## Films that contain tungsten and their computed work function and density of states near the Fermi level

We calculated work function and density of states near the Fermi level for 10 films that contain tungsten. The method was optB86b-vdW, and the program was VASP. The crystal structures were relaxed beforehand with PBEsol.

| crystal | crystal structure | film | work function (eV) | DOS within 0.2 eV of the Fermi level (states/eV per atom) |
|---|---|---|---|---|
| Nb2WMo2(0001) | R-3m | 13.8 Å | 4.090 | 0.780 |
| In2WMoAs2(100) | C2/m | 9.3 Å | 4.219 | 0.750 |
| V3WC2(10-10) | – | 10 Å, W at the surface | 4.290 | 0.592 |
| TaWSi4(010) | Cmmm | 16.0 Å | 4.446 | 0.357 |
| W3Si5Ge(010) | Fmm2 | 6.8 Å | 4.512 | 0.703 |
| WMoSi2Ge2(100) | C2/m | 12.0 Å | 4.583 | 0.543 |
| WMo2(001) | Fmmm | 13.3 Å | 4.717 | 0.775 |
| WSiC2(11-20) | P3m1 | 7.7 Å | 4.767 | 0.354 |
| WMo(010) | Cmmm | 8.9 Å | 4.951 | 0.802 |
| Nb2WB6(11-20) | – | 9 Å, W at the surface | 5.481 | 0.406 |

The work function ranges from 4.090 eV for Nb2WMo2(0001) to 5.481 eV for Nb2WB6(11-20). Knowing the density of states near the Fermi level of a crystal here says little about its work function.